Below are calculated values of the mean nearest-neighbour distance and maximum zone-centre phonon frequency without LO shift for 17 crystals that contain tellurium. The method is rev-vdW-DF2, and the program is CP2K. The mean atomic mass follows directly from the formula. No calculation is needed for it.

```
crystal	mean nearest-neighbour distance (Å)	max. phonon at Γ, no LO shift (cm⁻¹)	mean atomic mass (u)
Zn2TeS (R3m)	2.435	290.31	72.6
LiAlTe2 (R3m)	2.607	403.93	72.3
LiGaTe2 (R3m)	2.631	391.21	83.0
AlGeTe3 (P-31m)	2.641	278.76	96.5
Zn2AlAuTe4 (I-42m)	2.676	295.18	108.1
HfSnTe2S2 (Imma)	2.677	289.82	102.8
HgZnTe2 (R3m)	2.735	164.13	130.3
LiInTe2 (R3m)	2.749	371.30	94.2
LiInTe2 (P-4m2)	2.758	338.76	94.2
As2Te2S (R3m)	2.785	216.27	87.4
In2TeSe (R3m)	2.785	204.02	109.1
HgTe (zinc blende)	2.888	104.18	164.1
Au2Ge2Te5 (P-3m1)	2.931	145.71	130.8
Cd5Te4Se (I4/mmm)	2.955	135.91	115.1
Ge2Sb2Te5 (P-3m1)	3.038	179.82	114.1
CdBi4Te7 (P-3m1)	3.120	138.87	153.5
Sn5Te4Se (I4/mmm)	3.149	124.66	118.3
```

Of all crystals in the table, LiAlTe2 has the highest maximum zone-centre phonon frequency without LO shift, at 403.93 cm⁻¹. The lowest maximum zone-centre phonon frequency without LO shift belongs to HgTe, at 104.18 cm⁻¹. Crystals with a higher maximum zone-centre phonon frequency without LO shift mostly have a lower mean atomic mass. There are exceptions.

Compare Zn2AlAuTe4 with As2Te2S. The maximum zone-centre phonon frequency without LO shift is higher for Zn2AlAuTe4 (295.18 cm⁻¹) than for As2Te2S (216.27 cm⁻¹). Still, the mean atomic mass of Zn2AlAuTe4 is higher, at 108.1 u against 87.4 u. Among the crystals, 4 contain lithium. Their mean maximum zone-centre phonon frequency without LO shift is 376.30 cm⁻¹, against 197.51 cm⁻¹ for the rest.